## Crystals of three elements: elastic constant C12 and longitudinal speed of sound

Calculated elastic constant C12 and longitudinal speed of sound are given for 17 crystals of three elements. The calculations used PBEsol and were run in the unnamed code.

| crystal | structure | C12 (GPa) | longitudinal speed of sound (km/s) |
|---|---|---|---|
| Ti2MoN3 | I4/mmm | 306.8 | 8.72 |
| Zr3C2N | I4/mmm | 153.5 | 8.42 |
| LiAlO2 | P4_12_12 | 71.2 | 7.87 |
| Mg3GaN | Pm-3m | 48.4 | 6.69 |
| TiBiO3 | cubic perovskite | 136.7 | 5.53 |
| TaSeN | P4/nmm | 203.8 | 5.07 |
| LaPd2Si3 | P6/mmm | 120.9 | 5.07 |
| CuIr2W | P4/mmm | 134.6 | 5.02 |
| Hf2RuC | P6_3/mmc | 105.8 | 4.99 |
| Cu2AgRh | P3m1 | 151.8 | 4.95 |
| ThGeTe | I4/mmm | 55.1 | 4.04 |
| La3ZrO | Pm-3m | 50.2 | 4.02 |
| Cu3SbTe4 | I-42m | 50.0 | 3.62 |
| ScInTe2 | R-3m | 18.0 | 3.45 |
| Cd3Hg2Te5 | R3m | 32.4 | 3.01 |
| Ca3La3Cd2 | R-3m | 24.6 | 2.95 |
| WPbSe4 | I4_1/a | 34.3 | 2.60 |

A higher elastic constant C12 mostly goes with a higher longitudinal speed of sound in this set. The tendency does not hold for Cu2AgRh compared with Mg3GaN. With a higher elastic constant C12 (151.8 GPa, against 48.4 GPa for Mg3GaN), Cu2AgRh has a lower longitudinal speed of sound, 4.95 km/s against 6.69 km/s. Another case: with elastic constant C12 values of 203.8 GPa for TaSeN and 71.2 GPa for LiAlO2, TaSeN has the higher elastic constant C12, while its longitudinal speed of sound of 5.07 km/s is lower than the value of 7.87 km/s found for LiAlO2. In this table the elastic constant C12 is highest for Ti2MoN3 and lowest for ScInTe2, with values of 306.8 GPa and 18.0 GPa.